**Calculated values of volume per atom and c-axis Drude plasma energy across crystals of space group P-6m2**

The table below lists the calculated volume per atom and c-axis Drude plasma energy of 20 crystals of space group P-6m2. All values were obtained with PBE in VASP 6.6.1.

| crystal | volume per atom (Å³) | c-axis Drude plasma energy (eV) |
|---|---|---|
| IrRu | 14.157 | 7.27 |
| W2MoN3 | 10.349 | 6.46 |
| NiIrRu2 | 13.388 | 5.96 |
| NiRu5 | 13.384 | 5.75 |
| ZrTiN2 | 10.892 | 5.75 |
| InAu2Sb | 23.665 | 5.64 |
| Ni2CuRu | 12.058 | 5.50 |
| Ni3Pt | 12.461 | 5.39 |
| Co2NiCu | 11.167 | 5.39 |
| Co3Pd | 12.172 | 5.31 |
| NiPtRu2 | 13.653 | 4.89 |
| FeNi3 | 11.072 | 4.75 |
| Ni2CuPt | 12.696 | 4.64 |
| AlCo3 | 11.555 | 4.50 |
| ZrWC2 | 11.493 | 4.31 |
| InCo2Sb | 17.526 | 3.89 |
| ZrHf | 22.915 | 3.42 |
| TiCo2Ag | 14.011 | 3.39 |
| ZrRuN2 | 11.156 | 2.14 |
| TiAl2Ag | 16.631 | 2.11 |

The c-axis Drude plasma energy ranges from 2.11 eV for TiAl2Ag up to 7.27 eV for IrRu. The data give no clear sign that the volume per atom depends on the c-axis Drude plasma energy in this set. ZrHf and TiCo2Ag have nearly the same c-axis Drude plasma energy (3.42 eV and 3.39 eV), but their volume per atom differs clearly, at 22.915 Å³ and 14.011 Å³. For the 3 crystals that contain titanium, the mean c-axis Drude plasma energy comes to 3.75 eV, against 5.01 eV for all others.